**Calculated values for crystals of two elements: minimum optical phonon frequency, shear modulus and elastic constant C11**

The table that follows gives calculated values of minimum optical phonon frequency, shear modulus and elastic constant C11 for 9 crystals of two elements. All calculations were run in GPAW with LDA.

```
crystal	structure	min. optical phonon at Γ (cm⁻¹)	shear modulus (GPa)	C11 (GPa)
BP	P6_3/mmc	43.15	48.7	423.5
SnSe2	CdI2 type	127.32	20.1	110.4
LaGa2	P6/mmm	51.61	57.2	172.1
ScB2	P6/mmm	435.73	212.4	536.9
ScPd3	Cu3Au type	143.69	77.0	252.3
NbIr	P4/mmm	151.49	119.7	487.4
CuIr	WC type	110.63	102.1	495.8
SiSe2	I-42d	66.61	16.0	51.5
SnC7	P-43m	311.29	218.8	557.2
```

The table shows a general tendency for the minimum optical phonon frequency to rise with the shear modulus, even if individual crystals depart from it. A comparison of BP with SiSe2 runs the other way. With 48.7 GPa against 16.0 GPa, the shear modulus of BP is higher, while its minimum optical phonon frequency, 43.15 cm⁻¹ against 66.61 cm⁻¹, is lower.